**Mean nearest-neighbour distance and Fermi velocity across crystals of three elements**

Listed are 9 crystals of three elements with their mean nearest-neighbour distance and Fermi velocity, as calculated with PBE in the unnamed code.

```
crystal           mean nearest-neighbour distance (Å)  mean Fermi velocity (×10⁵ m/s)
SrEuO2 (P4/mmm)                                 2.564                           1.124
MnFe2Co (P2/m)                                  2.443                           2.279
MnCrP2 (P-3m1)                                  2.315                           2.863
VNiAu (Imm2)                                    2.604                           3.033
Ti2SiGe (P2/m)                                  2.622                           3.360
TiNbRu2 (P4/mmm)                                2.683                           3.381
In2CN (R-3m)                                    2.380                           4.888
Al2CuAg (P2/m)                                  2.699                           9.066
ZnCdPt2 (P4/mmm)                                2.725                          10.276
```

ZnCdPt2 has the largest mean nearest-neighbour distance in the table, 2.725 Å. The smallest mean nearest-neighbour distance, 2.315 Å, belongs to MnCrP2. In most cases, the mean nearest-neighbour distance increases as the Fermi velocity does. Against this tendency, In2CN has a higher Fermi velocity than VNiAu (4.888 ×10⁵ m/s against 3.033 ×10⁵ m/s) and still a smaller mean nearest-neighbour distance (2.380 Å against 2.604 Å).